Point defects in crystals that contain oxygen: maximum gap near the Fermi level and maximum atomic spin moment

Calculations with VASP 6.6.1 at the PBEsol level furnish the maximum gap near the Fermi level and maximum atomic spin moment of the 11 point defects in crystals that contain oxygen collected in the following table.

\begin{tabular}{lrrrr}
\hline
crystal & crystal structure & defect & max. gap near the Fermi level (eV) & max. spin moment of an atom (μB) \\
\hline
ScIn3O6 & R3 & 8.33\% Cd & 1.87 & 0.100 \\
Zn2SiO4 & I-42d & In-doped, cell of 28 atoms & 2.09 & 0.116 \\
NaCaSiHO4 & P2\_1 & Na vacancy, cell of 31 atoms & 4.59 & 0.146 \\
MgTiB2O6 & R-3 & Mg-on-Ti antisite, cell of 40 atoms & 2.71 & 0.161 \\
Hf3TiO8 & P-43m & Ta-doped, cell of 48 atoms & 3.51 & 0.294 \\
BeO & P4\_2/mnm & Ga-doped, cell of 32 atoms & 4.59 & 0.300 \\
SrLu2O4 & Cmcm & In-doped, cell of 28 atoms & 1.40 & 0.331 \\
MgZnO2 & R-3m & 25\% Au, −1.5\% biaxial strain in the (0001) plane & 0.21 & 0.451 \\
Si2GeO6 & C2 & 4.17\% N & 3.11 & 0.555 \\
YPO4 & I4\_1/amd & P vacancy, cell of 35 atoms & 3.33 & 1.104 \\
Ni2SiO4 & spinel & Al-doped, cell of 28 atoms & 0.55 & 1.510 \\
\hline
\end{tabular}

One looks in vain here for a systematic link between the maximum gap near the Fermi level and the maximum atomic spin moment. The maximum atomic spin moment is largest for Al-doped Ni2SiO4, with 1.510 μB, and smallest for ScIn3O6 with 8.33% Cd, with 0.100 μB.